Here 13 crystals with the fcc structure are set side by side by their density and lattice parameter a. Every value was computed with SevenNet-0 using SevenNet.

| crystal | density (g/cm³) | a (Å) |
|---|---|---|
| Li | 0.6 | 4.3198 |
| K | 0.9 | 6.6925 |
| Al | 2.7 | 4.0378 |
| Ti | 4.6 | 4.1133 |
| Sn | 7.0 | 4.8185 |
| Cr | 7.3 | 3.6244 |
| Co | 9.0 | 3.5223 |
| Ni | 9.1 | 3.5046 |
| Mo | 9.8 | 4.0148 |
| Pb | 10.8 | 5.0386 |
| Bi | 11.0 | 5.0188 |
| Ta | 16.0 | 4.2200 |
| Pt | 20.6 | 3.9791 |

The density spans a range from 0.6 g/cm³ for Li up to 20.6 g/cm³ for Pt. No consistent relation between the lattice parameter a and the density emerges from these values. Although Al and Pt share almost the same lattice parameter a, namely 4.0378 Å and 3.9791 Å, they differ markedly in density, with 2.7 g/cm³ and 20.6 g/cm³.